## Table of change in volume per atom, maximum gap near the Fermi level and distance to the site's neighbours for point defects in crystals that contain antimony

The table lists the calculated change in volume per atom, maximum gap near the Fermi level and distance to the site's neighbours of 7 point defects in crystals that contain antimony, obtained with PBEsol in Quantum ESPRESSO 7.5.

```
crystal     crystal structure                      defect  change in volume (%)  max. gap near the Fermi level (eV)  mean distance to neighbours (Å)
Al4SbP3                    Cm  Pb-doped, cell of 32 atoms                   2.2                               0.410                             2.72
GaSb              zinc blende                      25% Ge                  −5.4                               0.219                             2.46
Sc2Ni2BiSb                R3m                      25% Se                  −1.3                               0.236                             2.58
BiSbO4                   Cmmm  Cl-doped, cell of 24 atoms                   2.4                               0.828                             2.53
B4SbAs3                    Cm                    16.7% Si                  −1.0                               0.616                             2.04
LiZn3SbO6                R-3c  Cd-doped, cell of 44 atoms                   3.3                               1.233                             2.32
Ta3SbO10                 Pmm2                       10% F                   5.0                               0.547                             1.96
```

The change in volume per atom is largest for Ta3SbO10 with 10% F (5.0 %) and smallest for GaSb with 25% Ge (−5.4 %). Where the maximum gap near the Fermi level is larger, the change in volume per atom is mostly larger as well. One exception is Cl-doped BiSbO4, whose maximum gap near the Fermi level (0.828 eV) is larger than that of Ta3SbO10 with 10% F (0.547 eV) while its change in volume per atom (2.4 %) is smaller than that of Ta3SbO10 with 10% F (5.0 %).